Calculated density and mean nearest-neighbour distance of crystals that contain antimony

The table below lists the density and mean nearest-neighbour distance of 18 crystals that contain antimony, as calculated with MACE-MPA-0 in MACE. The column of mean atomic masses was derived from the formulas, not from the calculations.

```
crystal	structure	density (g/cm³)	mean nearest-neighbour distance (Å)	mean atomic mass (u)
Na3LiNb2Sb2O12	R3	4.9	2.06	35
NaSbO3	Cmcm	5.4	2.08	39
GaBSbAs	P3m1	5.7	2.34	69
Ni4Sb3S5	R3	6.2	2.35	63
Al3InSbAs2P	Pmm2	4.1	2.46	62
AlGa2InSbAs3	Pmm2	5.0	2.54	78
Al2InSbAs2	Imm2	4.5	2.55	73
InCoAgSb	Pmn2_1	8.3	2.63	101
Ga2InSb2As	P3m1	5.3	2.66	95
Si2GeSb4	P2_1/m	4.5	2.67	88
GaAlSb2	Pmc2_1	4.7	2.68	85
AlGa4In3Sb8	P3m1	5.3	2.71	102
In4SbAs3	P-43m	5.3	2.72	101
ZnSnSb2	R3m	5.5	2.73	107
In2SbAs	R-3m	6.8	2.92	107
SnSb7	R3m	6.2	2.92	121
AlIn2Sb3	P-3m1	6.3	2.96	104
Ge2BiSb3Te8	Pm	6.7	2.99	124
```

A tendency can be seen in the table: where the mean nearest-neighbour distance is larger, the mean atomic mass is usually higher too. An exception to this is found in GaAlSb2 and InCoAgSb. The mean nearest-neighbour distance of GaAlSb2 is larger (2.68 Å against 2.63 Å), yet its mean atomic mass is lower, at 85 u compared with 101 u. At one end of the range lies Ge2BiSb3Te8, whose mean nearest-neighbour distance of 2.99 Å is the largest in the table. At the other end lies Na3LiNb2Sb2O12, with 2.06 Å.